All entries in the table below, the gap between filled and empty levels and distance to the site's neighbours of 10 germanium-doped crystals, are results of calculations with SG4 performed in VASP.

| crystal | crystal structure | defect | gap between filled and empty levels (eV) | mean distance to neighbours (Å) |
|---|---|---|---|---|
| SiC | P3m1 | Ge-doped, cell of 70 atoms | 1.221 | 2.18 |
| ScSiSe3 | – | Ge-doped, sheet, cell of 40 atoms | 1.075 | 2.36 |
| SrSiO3 | cubic perovskite | Ge-doped, cell of 40 atoms | 2.292 | 1.89 |
| ZrSiO4 | I4_1/amd | Ge-doped, cell of 36 atoms | 4.694 | 1.73 |
| In3CuP2Te2 | P-4m2 | Ge-doped, cell of 32 atoms | 0.000 | 2.57 |
| ZnSnO3 | R3c | Ge-doped, cell of 40 atoms | 1.218 | 1.95 |
| ZnCuAgSiTe4 | I-4 | Ge-doped, cell of 32 atoms | 0.000 | 2.63 |
| Ca3SnO | Pm-3m | Ge-doped, cell of 40 atoms | 0.000 | 3.35 |
| CdCu2SiS4 | Pmn2_1 | Ge-doped, cell of 32 atoms | 0.948 | 2.24 |
| SrSnO3 | Imma | Ge-doped, cell of 30 atoms | 1.687 | 1.94 |

There is a general tendency for the distance to the site's neighbours to be smaller where the gap between filled and empty levels is larger. Compare Ge-doped SiC with Ge-doped ZnSnO3. Although Ge-doped SiC has the larger gap between filled and empty levels (1.221 eV versus 1.218 eV), its distance to the site's neighbours of 2.18 Å is larger than that of Ge-doped ZnSnO3, which is 1.95 Å.